Crystals that contain lithium: Poisson's ratio, elastic constant C12 and elastic constant C13

The table below lists 9 crystals that contain lithium with their Poisson's ratio, elastic constant C12 and elastic constant C13. All values were calculated with MACE-MPA-0 in MACE.

| crystal | Poisson's ratio | C12 (GPa) | C13 (GPa) |
|---|---|---|---|
| RbLi6BiO6 (R-3m) | 0.25 | 61.9 | 42.22 |
| LiSn2BiO6 (R3) | 0.28 | 87.5 | 59.31 |
| LiCuH2 (P4/mmm) | 0.25 | 62.4 | 28.57 |
| Li2BiSbS4 (P4/mmm) | 0.27 | 22.0 | 23.73 |
| Li2LaAl3 (P6/mmm) | 0.20 | 28.7 | 29.67 |
| NaLi3Nb4N8 (R-3m) | 0.24 | 108.5 | 43.36 |
| Li16Ta2P8O (R-3) | 0.24 | 24.9 | 29.17 |
| LiInTe2 (P3m1) | 0.30 | 20.1 | 9.86 |
| LiTiO2 (R-3m) | 0.28 | 80.5 | 55.00 |

Crystals with a higher elastic constant C13 tend to have a higher elastic constant C12 as well, though not in every case. Not every pair follows this. For Li2LaAl3 the elastic constant C13 is 29.67 GPa and the elastic constant C12 is 28.7 GPa. For LiCuH2 they are 28.57 GPa and 62.4 GPa. So the higher elastic constant C13 here comes with the lower elastic constant C12. The mean elastic constant C13 is 46.42 GPa for the 4 crystals that contain oxygen and 27.04 GPa for all others. The highest elastic constant C13 in the table belongs to LiSn2BiO6 (59.31 GPa). The lowest elastic constant C13 belongs to LiInTe2 (9.86 GPa).